# Computed defect formation energy and maximum gap near the Fermi level for point defects in crystals that contain gallium

The table gives the defect formation energy and maximum gap near the Fermi level of 8 point defects in crystals that contain gallium, all of which I computed at the PBE level using VASP.

| crystal | crystal structure | defect | defect formation energy (eV) | max. gap near the Fermi level (eV) |
|---|---|---|---|---|
| AlGa4As5 | Cm | Ga vacancy (site 3 of 4), cell of 29 atoms | 3.422 | 0.463 |
| GaAlAs2 | R3m | As-on-Ga antisite, cell of 28 atoms | 1.865 | 0.634 |
| ZnGa2O4 | spinel | O interstitial, cell of 29 atoms | 2.445 | 1.325 |
| GaIn2BiO6 | R3 | In vacancy (site 1 of 2), cell of 29 atoms | 5.282 | 1.396 |
| ScGa3O6 | Cm | O vacancy (next to 2 Ga and 1 Sc), cell of 29 atoms | 4.651 | 1.664 |
| ScGaO3 | Cm | Sc vacancy (6-fold site), cell of 29 atoms | 11.823 | 2.841 |
| Al3GaO6 | R-3 | Al vacancy (site 2 of 2), cell of 39 atoms | 10.745 | 3.934 |
| LaSc2GaO6 | R3 | Sc vacancy (site 2 of 2), cell of 39 atoms | 12.487 | 4.055 |

As a rule, though not without exceptions, the crystals with a higher defect formation energy are also those whose maximum gap near the Fermi level is larger. An exception: the Ga vacancy in AlGa4As5 has a higher defect formation energy than the As-on-Ga antisite in GaAlAs2 (3.422 eV against 1.865 eV), yet its maximum gap near the Fermi level of 0.463 eV is smaller than the 0.634 eV of the As-on-Ga antisite in GaAlAs2. Averaged over the 3 crystals that contain scandium, the maximum gap near the Fermi level is 2.853 eV. The remaining crystals average 1.550 eV. The maximum gap near the Fermi level ranges from 0.463 eV for the Ga vacancy in AlGa4As5 to 4.055 eV for the Sc vacancy in LaSc2GaO6. Defect energies are given for neutral defects, with atoms exchanged with the pure elements.